**Table of volume per atom, density and transverse speed of sound for crystals of space group C2/m**

The table below lists the volume per atom, density and transverse speed of sound of 8 crystals of space group C2/m, calculated with SevenNet-0+D3(BJ) in SevenNet. No calculation is needed for the mean atomic mass, which is fixed by the formula of each crystal.

| crystal | volume per atom (Å³) | mean atomic mass (u) | density (g/cm³) | transverse speed of sound (km/s) |
|---|---|---|---|---|
| Mg8ZnCdO10 | 9.826 | 26.6 | 4.50 | 4.31 |
| Sc5AlN6 | 10.685 | 28.0 | 4.35 | 5.16 |
| Sc3AlIn2N6 | 11.192 | 39.6 | 5.88 | 3.98 |
| Nb4Cu2O11 | 14.108 | 39.7 | 4.67 | 1.73 |
| ScInO3 | 12.791 | 41.6 | 5.39 | 2.55 |
| ZnSnO3 | 12.902 | 46.4 | 5.97 | 3.06 |
| BaZr2O5 | 15.494 | 50.0 | 5.36 | 3.04 |
| TaGaO4 | 12.693 | 52.4 | 6.86 | 2.94 |

Of all entries, Sc5AlN6 has the highest transverse speed of sound, at 5.16 km/s, while Nb4Cu2O11 has the lowest transverse speed of sound, at 1.73 km/s. Where a crystal has a higher transverse speed of sound than another, its volume per atom is in most cases smaller.

Exceptions exist, such as ZnSnO3 compared with TaGaO4. The transverse speed of sound of ZnSnO3 (3.06 km/s) is higher than that of TaGaO4 (2.94 km/s), but its volume per atom (12.902 Å³) is larger than 12.693 Å³. The same is seen when BaZr2O5 is compared with ScInO3. Although the transverse speed of sound of BaZr2O5 is higher (3.04 km/s vs. 2.55 km/s), the volume per atom of BaZr2O5 is larger, at 15.494 Å³ compared with 12.791 Å³ for ScInO3. A pair with nearly identical transverse speed of sound is ZnSnO3 and BaZr2O5, at 3.06 km/s and 3.04 km/s. Their values of volume per atom, 12.902 Å³ and 15.494 Å³, are quite different.